Here are defect formation energy and maximum gap near the Fermi level for 13 point defects in crystals that contain tellurium. The calculations used PBEsol and were carried out in VASP.

```
crystal,crystal structure,defect,defect formation energy (eV),max. gap near the Fermi level (eV)
Cd6Te2Se3S,P3m1,"Se-on-Cd antisite (site 1 of 6), cell of 36 atoms",3.1,0.21
Bi4P2Te5Se,P3m1,"Bi vacancy (site 2 of 4), cell of 35 atoms",1.4,0.24
MgZnHg3Te5,Imm2,"Hg vacancy (site 1 of 3), cell of 29 atoms",1.9,0.24
Bi2Sb2Te5Se,–,"Se-on-Bi antisite (next to 1 Se and 5 Te), sheet, cell of 20 atoms",1.3,0.25
Cd3TeSeS,P3m1,"Se interstitial, cell of 25 atoms",1.4,0.27
CdPb3Te2Se2,R-3m,"Se-on-Pb antisite (next to 6 Se), cell of 32 atoms",2.1,0.29
GeSb2Te4,–,"Ge vacancy, sheet, cell of 27 atoms",1.5,0.29
HgZnTe2,P3m1,"Hg-on-Te antisite (next to 3 Hg and 1 Zn), cell of 36 atoms",1.4,0.34
SnPb4TeSe4,R3m,"Pb vacancy (site 1 of 4), cell of 29 atoms",1.7,0.35
Sb4Te5Se,–,"Sb-on-Te antisite (site 1 of 3), sheet, cell of 20 atoms",0.9,0.52
NaSbTe2,R-3m,"Cu interstitial, cell of 29 atoms",1.1,0.62
Zn2TeS,R3m,"Te vacancy, cell of 27 atoms",1.9,0.93
Be4TeO7,F-43m,"O vacancy (4-fold site), cell of 47 atoms",7.2,2.12
```

The defect formation energy ranges from 0.9 eV for the Sb-on-Te antisite in Sb4Te5Se to 7.2 eV for the O vacancy in Be4TeO7. No clear trend links maximum gap near the Fermi level and defect formation energy in these data.

The defects carry no charge. Atoms added or removed are taken from or given to the pure elements.